Mean nearest-neighbour distances of crystals that contain gallium

This entry collects mean nearest-neighbour distances of 12 crystals that contain gallium. We calculated everything with PBE, using Quantum ESPRESSO. The column for mean atomic mass is just taken from the formula, no calculation involved.

```
crystal       structure  mean atomic mass (u)  mean nearest-neighbour distance (Å)
ScGaSb2Te5Se         Pm                 107.5                                2.741
Ga3SbAsP             Cm                  72.8                                2.456
Al3GaBAs5           R3m                  53.6                                2.372
AlGaInP3             Cm                  50.7                                2.408
V6GaSi             Pm-3                  50.4                                2.387
Sc2GaIn3N6         P4mm                  49.0                                2.210
Ga4P3N            P-43m                  48.2                                2.185
AlGa4P5            Imm2                  46.1                                2.381
GaN            wurtzite                  41.9                                1.967
Ga2InBN4           P3m1                  40.1                                1.838
MgAlGaO4            R3m                  26.4                                1.947
Sc2GaH9           P-3m1                  14.1                                1.818
```

On the whole, crystals with a larger mean nearest-neighbour distance also have a higher mean atomic mass, though not every pair follows this. Compare V6GaSi with Al3GaBAs5: mean nearest-neighbour distance is 2.387 Å and 2.372 Å, mean atomic mass is 50.4 u and 53.6 u. So V6GaSi has the larger mean nearest-neighbour distance but the lower mean atomic mass. AlGa4P5 and Sc2GaIn3N6 are another exception: AlGa4P5 has the larger mean nearest-neighbour distance (2.381 Å against 2.210 Å), yet its mean atomic mass is lower than that of Sc2GaIn3N6 (46.1 u against 49.0 u).

These results don't settle whether each crystal can be made. Some of them exist only on paper.